## Calculated mean nearest-neighbour distance, electron affinity and ionisation energy of films with (100) faces that contain oxygen

This table holds calculated values for 9 films with (100) faces that contain oxygen. It gives their mean nearest-neighbour distance, electron affinity and ionisation energy. PBEsol in Quantum ESPRESSO was used.

| crystal | crystal structure | film | mean nearest-neighbour distance (Å) | electron affinity (eV) | ionisation energy (eV) |
|---|---|---|---|---|---|
| CsRbO2(100) | Imm2 | 8.4 Å | 2.121 | 0.97 | 2.0 |
| ZrO2(100) | P4_2/nmc | 10.8 Å | 2.026 | 2.36 | 5.8 |
| Sr2TiSnO6(100) | I4/m | 5.6 Å | 2.002 | 2.43 | 5.5 |
| GaInO3(100) | C2/m | 6.3 Å | 1.913 | 4.85 | 6.8 |
| ScNbO4(100) | Pmn2_1 | 10.2 Å | 1.902 | 4.42 | 6.9 |
| LiTaO3(100) | Cmcm | 9.9 Å | 1.894 | 4.27 | 7.7 |
| GeO2(100) | rutile | 11.1 Å | 1.860 | 6.37 | 8.4 |
| ZrSi3O8(100) | Cmmm | 9.1 Å | 1.772 | 4.87 | 6.8 |
| SiGeN2O(100) | P2_1 | 9.6 Å | 1.683 | 3.90 | 6.8 |

Crystals with a larger electron affinity mostly have a smaller mean nearest-neighbour distance. One exception is GaInO3(100). It has a larger electron affinity than SiGeN2O(100) (4.85 eV against 3.90 eV), but a larger mean nearest-neighbour distance (1.913 Å against 1.683 Å).